**Calculated surface energy, electron affinity and band gap for films that contain zirconium**

For 15 films that contain zirconium, the surface energy, electron affinity and band gap were calculated with PBE using SIESTA, and the table gives the results.

| crystal | crystal structure | film | surface energy (J/m²) | electron affinity (eV) | band gap (eV) |
|---|---|---|---|---|---|
| ZrSiO4(110) | I4_1/amd | 7.1 Å | 1.22 | 3.7 | 3.985 |
| ZrO2(100) | P4_2/mnm | 9.8 Å | 1.11 | 3.5 | 3.795 |
| Sr2ZrHfO6(001) | P2_1/c | 5.9 Å | 1.14 | 1.1 | 3.533 |
| ZrHfO4(001) | P2_1 | 15.8 Å | 2.09 | 1.1 | 3.259 |
| Sr2ZrSnO6(100) | I4/m | 11.6 Å | 1.12 | 3.0 | 2.707 |
| ZrSiN2O(010) | Cc | 11.5 Å | 1.51 | 3.4 | 2.525 |
| Zr2SiSnO8(100) | I-4m2 | 6.8 Å | 0.51 | 4.8 | 2.316 |
| ZrTiO4(100) | Pmma | 5.8 Å | 0.77 | 4.1 | 2.179 |
| MgZrSb2(11-20) | R-3m | 4.0 Å | 0.60 | 4.0 | 0.946 |
| ZrSiC2(11-20) | R3m | 8.3 Å | 1.38 | 2.7 | 0.720 |
| ZrGeO4(100) | Cmmm | 9.9 Å | 0.83 | 7.0 | 0.415 |
| ZrHfC2(10-10) | R-3m | 3.8 Å | 2.83 | 2.9 | 0.377 |
| MgZrN2(10-10) | R-3m | 4.7 Å | 2.53 | 2.7 | 0.356 |
| ZrHfNi2Sn2(11-20) | R3m | 4.3 Å | 1.81 | 3.5 | 0.325 |
| Zr3VO8(001) | Immm | 6.8 Å | 0.49 | 4.3 | 0.324 |

As the surface energy increases, the electron affinity mostly decreases. Compare ZrHfNi2Sn2(11-20) with Sr2ZrHfO6(001): the surface energy is 1.81 J/m² against 1.14 J/m², while the electron affinity is 3.5 eV against 1.1 eV, so ZrHfNi2Sn2(11-20) has the larger electron affinity despite the higher surface energy. Averaged over the 4 crystals that contain hafnium, the electron affinity is 2.1 eV, against 3.9 eV for the rest.